### Crystals of space group R-3 and their calculated elastic constant C13, bulk modulus and Debye temperature

For 18 crystals of space group R-3, the table reports elastic constant C13, bulk modulus and Debye temperature as obtained from calculations with PET-OMAD-S. These calculations were carried out in UPET.

```
crystal,C13 (GPa),bulk modulus (GPa),elastic Debye temperature (K)
MgSiO3,76.8,196.65,918.17
MgGeO3,87.3,173.75,680.62
CdGeO3,99.2,163.31,414.99
CdTiO3,107.1,162.72,426.52
MgSnO3,83.0,148.31,544.92
CaTiO3,80.3,142.26,588.94
CdSnO3,93.2,138.86,343.13
CaSnB2O6,75.1,121.42,566.70
MgCdC2O6,69.9,106.38,520.10
TiNbAl10,60.9,94.11,565.52
LiTaO3,23.9,88.02,324.76
Si,37.4,82.41,505.45
La2ZnNiS6,56.6,75.82,253.94
CuAg3Au2Sn6,53.3,73.83,176.92
La2ZnNiSe6,52.0,67.25,198.07
Sn,26.9,39.40,186.16
MgPdF6,31.1,33.02,376.83
LiAsF6,12.4,16.44,309.04
```

Of the crystals listed, CdTiO3 has the highest elastic constant C13, at 107.1 GPa. The lowest elastic constant C13 belongs to LiAsF6, at 12.4 GPa. The data show a tendency for the bulk modulus and the elastic constant C13 to move together. A crystal with a higher bulk modulus mostly has a higher elastic constant C13. The trend does not hold for MgSiO3 relative to CdSnO3. The bulk modulus is higher for MgSiO3 (196.65 GPa) than for CdSnO3 (138.86 GPa). The elastic constant C13 of MgSiO3 (76.8 GPa) is nonetheless lower than that of CdSnO3 (93.2 GPa). In the series MgSiO3 76.8 GPa, MgGeO3 87.3 GPa, MgSnO3 83.0 GPa, one element moves down a group while the rest stays fixed. The elastic constant C13 does not change in one direction along it.